# Calculated minimum direct gaps of crystals of space group P6_222

We calculated the minimum direct gaps of 7 crystals of space group P6_222. The method was HSE06, and the runs were done in VASP. All structures had already been relaxed with r2SCAN. The values here were calculated on those structures. The mean atomic mass is given by the composition. The calculations do not produce it.

```
crystal,mean atomic mass (u),minimum direct gap (eV)
CrSi2,36.06,1.6
SiO2,20.03,7.7
CO2,14.67,8.6
SnO2,50.24,3.7
TiO2,26.62,5.1
BeF2,15.67,10.5
GeO2,34.88,5.3
```

The mean atomic mass and the minimum direct gap tend to go opposite ways. A higher mean atomic mass usually comes with a smaller minimum direct gap. There can be exceptions. SnO2 and CrSi2 break the pattern. The mean atomic mass of SnO2 is higher: 50.24 u against 36.06 u. But its minimum direct gap is larger: 3.7 eV against 1.6 eV. In the table, BeF2 has the largest minimum direct gap. That value is 10.5 eV. At the other end sits CrSi2, with 1.6 eV. Go down a group with one element: CO2 8.6 eV, SiO2 7.7 eV, GeO2 5.3 eV, SnO2 3.7 eV. The minimum direct gap falls steadily along the way.